### Calculated outward shift of the neighbours, maximum gap near the Fermi level and maximum shift of a host atom of point defects in crystals that contain silicon

For 13 point defects in crystals that contain silicon, the following table gives the outward shift of the neighbours, maximum gap near the Fermi level and maximum shift of a host atom. All values were calculated with PBEsol, using GPAW.

```
crystal        crystal structure                                                                                 defect  mean outward shift of neighbours (Å)  max. gap near the Fermi level (eV)  max. shift of a host atom (Å)
SiGe                        Imm2                            Si-on-Ge antisite (next to 3 Ge and 1 Si), cell of 32 atoms                                   0.0                                0.39                            0.0
Si5Ge3                        Cm                                      Ge-on-Si antisite (site 2 of 5), cell of 32 atoms                                   0.0                                0.44                            0.0
SiC                       P6_3mc                                              C vacancy (site 1 of 2), cell of 31 atoms                                   0.0                                0.80                            0.0
SiGeO4                      Cmmm          Si-on-Ge antisite, −2.25% biaxial strain in the (001) plane, cell of 24 atoms                                  -0.1                                3.30                            0.1
Si3GeO8                     Cmmm                                              O vacancy (site 3 of 3), cell of 23 atoms                                   0.0                                2.65                            0.1
Hf4Ti2SiGeO16              P-4m2                                              O vacancy (site 2 of 4), cell of 23 atoms                                  -0.1                                2.81                            0.2
Si3Ge3N8                      C2                                              N vacancy (site 4 of 4), cell of 27 atoms                                  -0.1                                1.18                            0.2
NbInSi2O8                  I-4m2                                      Nb-on-Si antisite (site 1 of 2), cell of 36 atoms                                   0.2                                3.04                            0.2
TiSiC2                      P3m1                                                    Ti-on-Si antisite, cell of 36 atoms                                   0.1                                1.03                            0.2
SiC5                        P3m1   C vacancy (site 1 of 5), +0.75% biaxial strain in the (0001) plane, cell of 53 atoms                                   0.0                                0.33                            0.2
Zr2SiGeO8                    I-4                                             O vacancy (next to 1 Si), cell of 23 atoms                                  -0.2                                2.02                            0.2
Si5Ge2C3                      C2                                                     C-on-Ge antisite, cell of 30 atoms                                  -0.3                                0.44                            0.4
Si3Ge                        R3m  Si vacancy (next to 4 Si), +1.5% biaxial strain in the (0001) plane, cell of 27 atoms                                  -0.6                                0.37                            2.1
```

Knowing the outward shift of the neighbours of a crystal in this table tells us little about its maximum gap near the Fermi level.